We calculated formation energy, mean nearest-neighbour distance and density for 11 crystals that contain hafnium with PBE. VASP was used for all runs. The results are listed below.

```
crystal      structure  formation energy (eV/atom)  mean nearest-neighbour distance (Å)  density (g/cm³)
Hf8Al3Ga          P422                     -0.3012                                2.802             10.8
HfCo3C2         P6/mmm                     -0.1211                                2.144             10.7
Hf2RuN3         I4/mmm                     -1.0786                                2.156             12.3
ZrHf2TaO8         C222                     -3.2470                                2.053              7.4
HfMoO5            I4mm                     -2.5092                                1.867              4.3
ZrHfNbN3         P-3m1                     -1.5051                                2.242              9.7
ZrHfSiO6          P3m1                     -2.7703                                2.001              7.2
HfTi3Si2Ge2       Pmmm                     -0.4526                                2.646              6.7
Y2ZrHfO7          Imma                     -3.5431                                2.132              6.4
ZrHfCd2O6       P4/mmm                     -2.2126                                2.222              7.0
ZrHfTi2W8         P3m1                     -0.0337                                2.789             14.1
```

Crystals with a larger mean nearest-neighbour distance mostly have a higher formation energy as well. ZrHfNbN3 and HfCo3C2 go against this tendency. ZrHfNbN3 has the larger mean nearest-neighbour distance of the two (2.242 Å against 2.144 Å). Yet its formation energy is lower: -1.5051 eV/atom against -0.1211 eV/atom. Another case is Y2ZrHfO7 compared with HfMoO5. Y2ZrHfO7 has the larger mean nearest-neighbour distance of the two, 2.132 Å, while HfMoO5 has 1.867 Å. However, the formation energy of Y2ZrHfO7 is -3.5431 eV/atom, which is lower than the value for HfMoO5, -2.5092 eV/atom. Hf2RuN3 and Y2ZrHfO7 have nearly the same mean nearest-neighbour distance, 2.156 Å and 2.132 Å. Their formation energies differ clearly: -1.0786 eV/atom against -3.5431 eV/atom. Mean formation energy: -2.8564 eV/atom for the 5 crystals that contain oxygen, -0.5821 eV/atom for the rest. For ZrHfTi2W8 the formation energy is -0.0337 eV/atom, the highest value here. For Y2ZrHfO7 it is -3.5431 eV/atom, the lowest value.